The table below holds the ionisation energy and band gap of 10 sheets that contain cadmium, obtained from HSE06@PBE calculations performed in GPAW. These calculations start from structures relaxed with PBE+D3(BJ).

| crystal | form | ionisation energy (eV) | band gap (eV) |
|---|---|---|---|
| ZnCd2Cl6 | single layer | 8.870 | 5.373 |
| CdHgBr4 | single layer | 7.780 | 3.313 |
| Cd3HgBr3Cl5 | single layer | 8.189 | 3.877 |
| CaCdH4O4 | single layer | 5.899 | 4.442 |
| ZnCdCl4 | 2 layers | 8.781 | 5.213 |
| CdI2 | parallel, I over Cd | 6.828 | 3.052 |
| CdCl2 | 5 layers | 8.902 | 4.840 |
| ZnCd3Se4 | single layer | 6.668 | 2.881 |
| Cd2HgCl6 | single layer | 8.646 | 4.210 |
| Cd2AsI | single layer | 4.607 | 1.001 |

The band gap spans from 1.001 eV for Cd2AsI to 5.373 eV for ZnCd2Cl6. A higher ionisation energy mostly goes with a larger band gap. Compared with CaCdH4O4, CdHgBr4 has a higher ionisation energy, 7.780 eV against 5.899 eV, and nevertheless a smaller band gap, 3.313 eV against 4.442 eV. The 5 crystals that contain chlorine have a mean band gap of 4.703 eV, the others one of 2.938 eV.